# Computed mean nearest-neighbour distance, density and band gap of crystals of space group P-4m2

Below are mean nearest-neighbour distance, density and band gap of 10 crystals of space group P-4m2. They come from HISS calculations run in the unnamed code.

```
crystal     mean nearest-neighbour distance (Å)  density (g/cm³)  band gap (eV)
In2Au2SnSb                               2.8722              9.8            0.0
Ti2NiPtGe2                               2.4581              8.6            0.6
In2Ag2SnSb                               2.8961              7.6            0.0
In2Cu2SnSb                               2.7694              7.6            0.0
In2BiSb                                  2.8446              6.5            0.0
Cd2SeO                                   2.3699              6.3            1.3
MgHgTe2                                  2.7990              5.9            1.7
B2AsN                                    1.7649              4.9            1.2
B2AsP                                    1.9887              4.3            2.1
Al2AsP                                   2.3933              3.1            2.2
```

Sorting by the mean nearest-neighbour distance roughly sorts the crystals by the band gap in reverse. Al2AsP and B2AsN go against the tendency. The mean nearest-neighbour distance is larger for Al2AsP, at 2.3933 Å against 1.7649 Å. Its band gap is still larger, at 2.2 eV against 1.2 eV. In the series In2Cu2SnSb 2.7694 Å, In2Ag2SnSb 2.8961 Å, In2Au2SnSb 2.8722 Å, one element moves down a group. The mean nearest-neighbour distance does not change in one direction throughout.